Calculations with PBEsol, run in the unnamed code, provide the maximum zone-centre phonon frequency without LO shift, transverse speed of sound and minimum direct gap of the 18 crystals that contain oxygen listed below. Unlike the other columns, the mean atomic mass is determined by the formula alone and was not calculated.

```
crystal              structure  max. phonon at Γ, no LO shift (cm⁻¹)  mean atomic mass (u)  transverse speed of sound (km/s)  minimum direct gap (eV)
LaAg2BiSe2O2              P4mm                                   413                    94                               2.0                     0.52
BaWO4                   I4_1/a                                   920                    64                               2.0                     4.75
InSb2BrO4               P4/mmm                                   546                    63                               2.5                     1.66
Ce3HfO8                   C2/m                                   581                    61                               3.3                     2.02
Ba2Sn3O8                  C2/m                                   594                    58                               2.4                     2.77
CdSnO3                     R32                                   614                    56                               2.6                     0.64
ZrHfO4                   I-4m2                                   629                    56                               2.5                     4.25
Ba3Sc2O6                I4/mmm                                   630                    54                               2.9                     2.08
TiZn2PbO6                   R3                                   662                    48                               2.9                     1.61
MgTiTa2O8                   P2                                   838                    47                               3.4                     2.85
BaTiO3        cubic perovskite                                   467                    47                               4.3                     1.89
Lu3Si5N9O                 Pbcm                                  1171                    45                               4.1                     3.14
BaSr2Ti3O9               P-3m1                                   796                    40                               4.6                     2.07
ScAlIn2O6                   R3                                   632                    40                               3.7                     2.96
ZrTiZn2O6                   R3                                   743                    37                               3.6                     3.25
SrMgO2                  P4/mmm                                   477                    36                               4.1                     1.96
YAlO3                      R32                                   695                    33                               4.0                     4.26
Mg4HfSiO8                F-43m                                   830                    31                               3.8                     4.31
```

A higher transverse speed of sound is usually accompanied by a lower mean atomic mass in this table. An exception is BaTiO3 compared with ZrTiZn2O6. Its transverse speed of sound is higher: 4.3 km/s versus 3.6 km/s. Its mean atomic mass is higher: 47 u versus 37 u.